For 15 crystals of three elements I computed the effective hole mass and minimum direct gap using AM05 as implemented in Quantum ESPRESSO 7.5. The values are collected below. I used structures relaxed with PBEsol as input for these calculations. The column with mean atomic mass is taken from the formula, not from any calculation.

| crystal | hole mass (mₑ) | minimum direct gap (eV) | mean atomic mass (u) |
|---|---|---|---|
| MgCd4Te5 (R3m) | 0.20 | 0.9 | 111 |
| GeC3O8 (C2) | 2.06 | 4.2 | 20 |
| AlGa4P5 (R3m) | 0.23 | 1.7 | 46 |
| Zn5Te4Se (R3m) | 0.20 | 0.7 | 92 |
| AlInS3 (P6_3/mmc) | 0.78 | 1.2 | 48 |
| Cd5Te4Se (R3m) | 0.14 | 0.4 | 115 |
| NaLi5Bi2 (P3m1) | 0.18 | 0.5 | 59 |
| Na2CuBr3 (P-3m1) | 1.92 | 1.4 | 58 |
| Cd3Se2S (I-4m2) | 0.20 | 0.7 | 88 |
| BeCd4Te5 (R3m) | 0.20 | 1.0 | 110 |
| LaY3O6 (P3m1) | 1.10 | 4.3 | 50 |
| Zn4TeS3 (P3m1) | 0.27 | 0.3 | 61 |
| Ta3VO10 (Pm) | 3.06 | 1.6 | 54 |
| GaInO3 (R3c) | 1.53 | 1.7 | 47 |
| Li3AlH6 (R-3) | 1.00 | 3.7 | 5 |

The effective hole mass ranges from 0.14 mₑ for Cd5Te4Se to 3.06 mₑ for Ta3VO10. Crystals with a larger minimum direct gap mostly have a larger effective hole mass as well, though not without exceptions. Compare LaY3O6 with Ta3VO10: the first has the larger minimum direct gap (4.3 eV against 1.6 eV) and still the smaller effective hole mass (1.10 mₑ against 3.06 mₑ). A further exception appears when I compare MgCd4Te5 with Zn4TeS3. MgCd4Te5 has the larger minimum direct gap of the two, 0.9 eV against 0.3 eV, yet the effective hole mass of MgCd4Te5 is smaller, with 0.20 mₑ against 0.27 mₑ for Zn4TeS3. For the 4 entries that contain oxygen, the mean effective hole mass comes to 1.94 mₑ, compared with 0.48 mₑ for all others.